## The transverse speed of sound and Young's modulus of crystals of space group C2/m that contain oxygen

The table below lists the transverse speed of sound and Young's modulus of 13 crystals of space group C2/m that contain oxygen. All values were calculated with SevenNet-0 in SevenNet.

| crystal | transverse speed of sound (km/s) | Young's modulus (GPa) |
|---|---|---|
| Na3LiH8Cl4O4 | 2.4 | 26.7 |
| NaLi3H8Cl4O4 | 2.5 | 28.1 |
| Sc2Sn2O7 | 2.9 | 99.1 |
| HfGeO4 | 2.5 | 111.6 |
| Na3Ti2CoO6 | 3.3 | 117.6 |
| La2AlGaO6 | 2.8 | 138.4 |
| Sr2ZrPbO6 | 3.0 | 150.4 |
| ZrRuPb2O6 | 2.6 | 152.2 |
| Ca2HfRuO6 | 3.2 | 165.4 |
| Mg3Zn2O5 | 4.0 | 200.1 |
| Si2GePbO8 | 3.9 | 260.0 |
| Ti2SiGeO8 | 5.1 | 303.4 |
| SiO2 | 5.8 | 327.0 |

As a general tendency, the Young's modulus and the transverse speed of sound rise together: crystals whose Young's modulus is higher usually have a higher transverse speed of sound. This does not hold for ZrRuPb2O6 and Na3Ti2CoO6. Although ZrRuPb2O6 has the higher Young's modulus of the two (152.2 GPa against 117.6 GPa), its transverse speed of sound is lower, at 2.6 km/s against 3.3 km/s. Among the crystals, 3 contain silicon. Their mean Young's modulus is 296.8 GPa, compared with 119.0 GPa for the remaining ones.